## Table of entropy at 298 K, transverse speed of sound and volume per atom for crystals that contain niobium

The entropy at 298 K, transverse speed of sound and volume per atom in this table rest on calculations with PET-OMAD-S in UPET and cover 9 crystals that contain niobium.

```json
[
  {"crystal": "ZrNb2B6 (R-3m)", "entropy at 298 K (J/(K·mol of atoms))": 13, "transverse speed of sound (km/s)": 5.39, "volume per atom (Å³)": 9.39},
  {"crystal": "NbAlO4 (P2/c)", "entropy at 298 K (J/(K·mol of atoms))": 15, "transverse speed of sound (km/s)": 4.01, "volume per atom (Å³)": 10.03},
  {"crystal": "NbVIr6 (Fm-3m)", "entropy at 298 K (J/(K·mol of atoms))": 33, "transverse speed of sound (km/s)": 3.26, "volume per atom (Å³)": 14.14},
  {"crystal": "NbPdSi (Pnma)", "entropy at 298 K (J/(K·mol of atoms))": 28, "transverse speed of sound (km/s)": 3.07, "volume per atom (Å³)": 14.79},
  {"crystal": "NaNbSe2 (P6_3/mmc)", "entropy at 298 K (J/(K·mol of atoms))": 32, "transverse speed of sound (km/s)": 2.61, "volume per atom (Å³)": 19.99},
  {"crystal": "NbRuSb (half-Heusler)", "entropy at 298 K (J/(K·mol of atoms))": 32, "transverse speed of sound (km/s)": 2.59, "volume per atom (Å³)": 19.12},
  {"crystal": "NbPt (Pmma)", "entropy at 298 K (J/(K·mol of atoms))": 36, "transverse speed of sound (km/s)": 2.58, "volume per atom (Å³)": 15.91},
  {"crystal": "NbVFe2Sb2 (P-4m2)", "entropy at 298 K (J/(K·mol of atoms))": 29, "transverse speed of sound (km/s)": 2.52, "volume per atom (Å³)": 16.40},
  {"crystal": "TaNbRu2Sb2 (P-4m2)", "entropy at 298 K (J/(K·mol of atoms))": 33, "transverse speed of sound (km/s)": 2.40, "volume per atom (Å³)": 19.13}
]
```

The table shows a tendency for the volume per atom to be smaller when the transverse speed of sound is higher. One exception involves NaNbSe2 and NbVFe2Sb2. The transverse speed of sound of NaNbSe2 (2.61 km/s) exceeds that of NbVFe2Sb2 (2.52 km/s), while its volume per atom (19.99 Å³) is larger than that of NbVFe2Sb2 (16.40 Å³). At 19.99 Å³, the volume per atom of NaNbSe2 is the largest in the table. The smallest volume per atom belongs to ZrNb2B6, with 9.39 Å³.